**Defect formation energy, maximum shift of a host atom and maximum gap near the Fermi level of point defects in crystals that contain arsenic**

For 8 point defects in crystals that contain arsenic, the defect formation energy, maximum shift of a host atom and maximum gap near the Fermi level shown below come from calculations with PBE, run in GPAW 26.7.0.

```
crystal	crystal structure	defect	defect formation energy (eV)	max. shift of a host atom (Å)	max. gap near the Fermi level (eV)
GaAlAs2	P-4m2	Cu interstitial, cell of 33 atoms	1.8	0.08	0.51
AlGa2As3	Pm	Ga-on-Al antisite (site 2 of 2), cell of 24 atoms	0.3	0.01	0.49
Al3As2P	Cm	P interstitial, cell of 37 atoms	3.0	1.11	0.64
AlBAs2	P-4m2	Al-on-B antisite, cell of 32 atoms	-1.6	0.29	0.62
AlGaInAs3	Imm2	Ga-on-In antisite, cell of 30 atoms	-0.2	0.13	0.28
B6As	R-3m	B-on-As antisite, cell of 28 atoms	3.9	0.24	2.60
AlAs	wurtzite	As interstitial, cell of 49 atoms	2.8	1.36	0.88
LiCrAsBr	P3m1	Cr-on-Li antisite, cell of 36 atoms	2.3	0.13	0.30
```

Where the maximum gap near the Fermi level is larger, the maximum shift of a host atom is mostly larger too. The Ga-on-Al antisite in AlGa2As3 and the Ga-on-In antisite in AlGaInAs3 go against this tendency. The Ga-on-Al antisite in AlGa2As3 has the larger maximum gap near the Fermi level (0.49 eV against 0.28 eV), yet its maximum shift of a host atom is smaller than that of the Ga-on-In antisite in AlGaInAs3: 0.01 Å compared with 0.13 Å.

On average, the maximum shift of a host atom comes to 0.07 Å for the 3 crystals that contain gallium, and to 0.63 Å for the rest. Looking at maximum shift of a host atom alone, the As interstitial in AlAs leads with 1.36 Å, and the Ga-on-Al antisite in AlGa2As3 trails with 0.01 Å.